### Crystals of space group R3m that contain carbon: volume per atom, Young's modulus and elastic constant C11

Values of volume per atom, Young's modulus and elastic constant C11 for 10 crystals of space group R3m that contain carbon are given below. They were calculated with UPET 0.3.1 at the PET-OMat-S level. Unlike the other columns, the mean atomic mass follows directly from the formula.

```
crystal      mean atomic mass (u)  volume per atom (Å³)  Young's modulus (GPa)  C11 (GPa)
VInC2                       47.45                  14.1                 111.27      213.0
VSiC2                       25.76                  11.1                 220.94      351.7
HfNb4C2N3                   61.62                  11.4                 333.16      431.0
Ta3VWC5                     83.77                  10.7                 445.95      536.3
Zn2Ga2C3                    43.75                  12.6                 113.23      184.1
Hf2TaNbC2N2                 85.36                  11.6                 376.48      465.6
HfVMoC2                     69.88                  12.1                 296.81      403.1
HfMoSiC                     78.63                  14.3                 112.34      249.0
HfTi3C3N                    46.52                  10.7                 412.51      468.6
HfSiC2                      57.65                  13.3                 146.10      272.0
```

In most cases, the crystal with the higher Young's modulus also has the higher elastic constant C11. Compare Zn2Ga2C3 with VInC2. The Young's modulus is 113.23 GPa for Zn2Ga2C3 and 111.27 GPa for VInC2. The elastic constant C11 is 184.1 GPa for Zn2Ga2C3 and 213.0 GPa for VInC2, so Zn2Ga2C3 has the lower elastic constant C11 despite its higher Young's modulus.